The values of elastic constant C13, elastic constant C12 and Young's modulus in this table are calculated, not measured. They come from RPBE runs in SIESTA for 7 crystals that contain mercury.

```
crystal   structure  C13 (GPa)  C12 (GPa)  Young's modulus (GPa)
ZnHgSeS         R3m       37.2       43.7                  52.06
Hg4TeS3       P-4m2       48.4       33.3                  44.37
NaAuHg        P-6m2       25.0       63.9                  35.46
HgTe       wurtzite       27.3       36.8                  37.09
MgHgTeSe        R3m       23.3       28.7                  32.18
CdHgSeS        P3m1       28.1       34.9                  36.54
NaLiHg        P-6m2       10.2       17.8                  21.82
```

Of all entries, Hg4TeS3 shows the highest elastic constant C13 (48.4 GPa). The lowest elastic constant C13 belongs to NaLiHg (10.2 GPa). In this table, the elastic constant C13 tends to be higher where the Young's modulus is higher. ZnHgSeS has a higher Young's modulus than Hg4TeS3, at 52.06 GPa against 44.37 GPa. Yet its elastic constant C13 is lower, at 37.2 GPa against 48.4 GPa. The 3 crystals that contain sulfur have a mean elastic constant C13 of 37.9 GPa. The others have a mean of 21.4 GPa.